### Debye temperature and Poisson's ratio of crystals of three elements, calculated values

I calculated the Debye temperature and Poisson's ratio of 13 crystals of three elements with PET-OMat-S in UPET. The results are in the table. The mean atomic mass in the table is not a calculated result. It follows from the formula.

```
crystal,mean atomic mass (u),elastic Debye temperature (K),Poisson's ratio
TaNbP2 (C2),84.0,470.58,0.2619
NiAgSn8 (C222),111.6,148.06,0.3737
Mg3Te2S (C2/m),60.0,319.80,0.2437
ZnSnTe2 (R-3m),109.8,167.58,0.3470
Na3AuCl4 (I4/mmm),51.0,193.69,0.3474
FeCoNi (I4mm),57.8,382.01,0.3514
Co2WMo (Cmmm),99.4,419.52,0.3089
TaNbP2 (P-6m2),84.0,487.53,0.2417
Hf3Ge3N8 (C2),61.8,320.48,0.3505
Fe6CoGe (P4/mmm),58.3,414.64,0.2991
Fe3TeO6 (R3),39.1,440.45,0.3165
TiCuAg (P3m1),73.1,273.66,0.3595
Al3CuIr (P3m1),67.3,424.69,0.2645
```

As a tendency, a higher Debye temperature goes with a lower Poisson's ratio. Fe3TeO6 and Mg3Te2S go against this. The Debye temperature of Fe3TeO6 is higher (440.45 K against 319.80 K), but its Poisson's ratio is higher (0.3165 against 0.2437).

Likewise, the Debye temperature of FeCoNi is higher than that of ZnSnTe2 (382.01 K and 167.58 K), yet its Poisson's ratio is higher, with 0.3514 for FeCoNi and 0.3470 for ZnSnTe2. The Debye temperature is highest for TaNbP2 (P-6m2) (487.53 K) and lowest for NiAgSn8 (148.06 K). For Mg3Te2S and Hf3Ge3N8, the Debye temperature hardly differs (319.80 K, 320.48 K), while the Poisson's ratio does (0.2437, 0.3505).